Collected here are the elastic constant C44 and elastic constant C33 of 7 crystals of space group P-3m1, as obtained from PET-MAD-S 1.6 calculations in UPET. The mean atomic mass follows from the chemical formula alone and is not a result of the calculations.

| crystal | C44 (GPa) | C33 (GPa) | mean atomic mass (u) |
|---|---|---|---|
| TiAl5 | 14 | 166 | 30.46 |
| CaPb2Sb2 | 15 | 49 | 139.60 |
| ZnPb2Se3 | 23 | 93 | 119.45 |
| Ge2PbTe3 | 47 | 68 | 122.54 |
| WMo2S9 | 61 | 124 | 55.36 |
| Nb4CN3 | 177 | 637 | 53.21 |
| W2MoO9 | 192 | 298 | 50.64 |

Of all the entries, Nb4CN3 reaches the highest elastic constant C33 and CaPb2Sb2 the lowest elastic constant C33, at 637 GPa and 49 GPa respectively. Where the mean atomic mass is higher, the elastic constant C33 is mostly lower.

Nb4CN3 and TiAl5 run against this tendency: the mean atomic mass of Nb4CN3 is higher (53.21 u against 30.46 u), yet its elastic constant C33 is higher (637 GPa against 166 GPa). Taken on their own, the 3 crystals that contain lead give a mean elastic constant C33 of 70 GPa, against 306 GPa for the rest.